## Computed band gaps across crystals of space group R3m that contain sulfur

Listed are 8 crystals of space group R3m that contain sulfur together with their band gaps. The numbers come from calculations with LDA, run in CP2K 2026.2. Be aware that the structures were not relaxed with the same method. The relaxation was done earlier with r2SCAN. The mean atomic mass is not a calculated result. It follows directly from the chemical formula. The band gaps here come from LDA, which usually underestimates them relative to experiment.

| crystal | band gap (eV) | mean atomic mass (u) |
|---|---|---|
| Na3SbSeS3 | 1.575 | 46 |
| ZnS | 1.888 | 49 |
| MgCdS2 | 1.572 | 50 |
| AgGePS | 0.000 | 61 |
| CdS | 0.828 | 72 |
| CdPbSeS | 0.553 | 108 |
| HgS | 0.000 | 116 |
| CdPb4Te4S | 0.484 | 148 |

In ZnS 1.888 eV, CdS 0.828 eV, HgS 0.000 eV, a single element moves down its group from one entry to the next, and each step brings a drop in the band gap. As a rough rule in this set, the larger the band gap, the lower the mean atomic mass, with some pairs breaking the pattern. A case that breaks the pattern is CdPbSeS. Its band gap of 0.553 eV is larger than the 0.000 eV of AgGePS, and yet its mean atomic mass, at 108 u, is higher than the 61 u of AgGePS.